## Maximum atomic spin moment and gap between filled and empty levels across a set of point defects in crystals that contain antimony

Each row of the table is one of 11 point defects in crystals that contain antimony, and the columns give the maximum atomic spin moment and gap between filled and empty levels. These numbers were not measured but calculated, with HSE06 in VASP. These calculations did not relax the structures themselves. The structures had already been relaxed with r2SCAN.

| crystal | crystal structure | defect | max. spin moment of an atom (μB) | gap between filled and empty levels (eV) |
|---|---|---|---|---|
| MnSbSe2I | C2/m | 25% Sn | 4.479 | 0.00 |
| GaSb | zinc blende | Mn-doped, cell of 32 atoms | 4.324 | 0.00 |
| ScPtSb | half-Heusler | Fe-doped, cell of 24 atoms | 2.374 | 0.23 |
| GaAlSb2 | I-42d | Ti-doped, cell of 40 atoms | 0.951 | 1.40 |
| Al2InSb3 | I-4m2 | H interstitial, cell of 31 atoms | 0.233 | 0.69 |
| In3SbAs2 | Cm | In vacancy (site 5 of 6), cell of 23 atoms | 0.210 | 0.00 |
| Al3SbAs2 | I-4m2 | Al-on-Sb antisite, cell of 30 atoms | 0.160 | 0.63 |
| GaBSb2 | P-4m2 | B interstitial, cell of 33 atoms | 0.136 | 0.35 |
| InAlSb2 | R3m | Al vacancy, cell of 27 atoms | 0.061 | 0.00 |
| Mg6SbAs3 | Cm | Mg vacancy (site 1 of 6), cell of 29 atoms | 0.000 | 0.00 |
| Al2SbAs | P3m1 | As-on-Al antisite (site 6 of 6), cell of 48 atoms | 0.000 | 0.36 |

In this table, the maximum atomic spin moment and the gap between filled and empty levels do not seem to be related in any clear way. If we pick out the 5 crystals that contain aluminium, their mean gap between filled and empty levels comes to 0.62 eV. The others have a mean gap between filled and empty levels of 0.10 eV.